## Table of mean nearest-neighbour distance, maximum zone-centre phonon frequency without LO shift and minimum optical phonon frequency: elemental crystals

I computed the mean nearest-neighbour distance, maximum zone-centre phonon frequency without LO shift and minimum optical phonon frequency for 12 elemental crystals with GFN1-xTB, using tblite, and collect the results in the following table.

```
crystal  structure  mean nearest-neighbour distance (Å)  max. phonon at Γ, no LO shift (cm⁻¹)  min. optical phonon at Γ (cm⁻¹)
Ru        P6_3/mmc                               2.7033                                 180.5                            85.71
Rh        P6_3/mmc                               2.7152                                 191.4                            64.98
Ru             hcp                               2.6868                                 200.1                           157.95
Ge        P4_32_12                               2.5060                                 215.5                            52.69
Ge            Cmcm                               2.4861                                 238.7                            24.87
Ti             hcp                               2.9559                                 306.6                           151.91
C              R-3                               1.4992                                1283.5                           755.24
C             Ia-3                               1.4669                                1351.5                           791.18
C           I4/mmm                               1.5198                                1352.7                           758.34
C             Cmcm                               1.5172                                1379.1                           234.45
C             Fmmm                               1.4186                                1501.5                           764.06
C             R-3m                               1.4189                                1501.9                           764.15
```

In most cases, the crystal with the larger mean nearest-neighbour distance has the lower maximum zone-centre phonon frequency without LO shift. The tendency does not hold for Ti and Ru (hcp): although the mean nearest-neighbour distance of Ti (2.9559 Å) is larger than that of Ru (hcp) (2.6868 Å), the maximum zone-centre phonon frequency without LO shift of Ti (306.6 cm⁻¹) is higher than that of Ru (hcp) (200.1 cm⁻¹). The mean nearest-neighbour distance is largest for Ti, with 2.9559 Å, and smallest for C (Fmmm), with 1.4186 Å.